## Values of distance to the site's neighbours and substitution energy across point defects in crystals that contain gold

We ran LDA calculations in VASP 6.6.1 on 6 point defects in crystals that contain gold and collected their distance to the site's neighbours and substitution energy in the table below.

```
crystal    crystal structure                      defect  mean distance to neighbours (Å)  substitution energy (eV)
AgAuF4                I4/mcm  Na-doped, cell of 24 atoms                             2.38                    -3.976
CuAuO                   Cmme  Pb-doped, cell of 24 atoms                             2.39                    -0.753
BaLaAuSi3               Amm2  Bi-doped, cell of 24 atoms                             2.74                     0.298
AuPd                    R-3m  Pt-doped, cell of 32 atoms                             2.78                     0.368
AuSn               NiAs type  Bi-doped, cell of 32 atoms                             2.92                     0.378
AgAu2Sn                P-6m2  As-doped, cell of 32 atoms                             2.64                     0.619
```

Of all the entries, As-doped AgAu2Sn has the highest substitution energy, at 0.619 eV, and Na-doped AgAuF4 has the lowest, at -3.976 eV. If you sort by distance to the site's neighbours, you will see the substitution energy climb along with it for most of the crystals, though not for every one. Take Pt-doped AuPd (distance to the site's neighbours 2.78 Å, substitution energy 0.368 eV) and As-doped AgAu2Sn (distance to the site's neighbours 2.64 Å, substitution energy 0.619 eV). The first has the larger distance to the site's neighbours, but its substitution energy is lower, which goes against the trend. The defects are neutral, and their energies are for atoms exchanged with the pure elements.